## Computed lattice parameter c and shear modulus across crystals of space group R-3m that contain tellurium

For 6 crystals of space group R-3m that contain tellurium, the lattice parameter c and shear modulus were calculated in the unnamed plane-wave code at the PBE level and are listed below.

```
crystal    c (Å)  shear modulus (GPa)
NaBiTe2  22.9266                   15
CsTe2O6  18.5206                   66
KBiTe2   24.9570                   14
CdPbTe2  21.9320                   17
TlBiTe2  23.9371                   17
LiBiTe2  21.3243                   18
```

Crystals with a higher shear modulus mostly have a smaller lattice parameter c, though not in every case. One exception: TlBiTe2 has the higher shear modulus (17 GPa against 15 GPa for NaBiTe2), yet its lattice parameter c (23.9371 Å) is larger than that of NaBiTe2 (22.9266 Å). Along the series LiBiTe2 18 GPa, NaBiTe2 15 GPa, KBiTe2 14 GPa, one element moves down its group and the shear modulus falls at each step.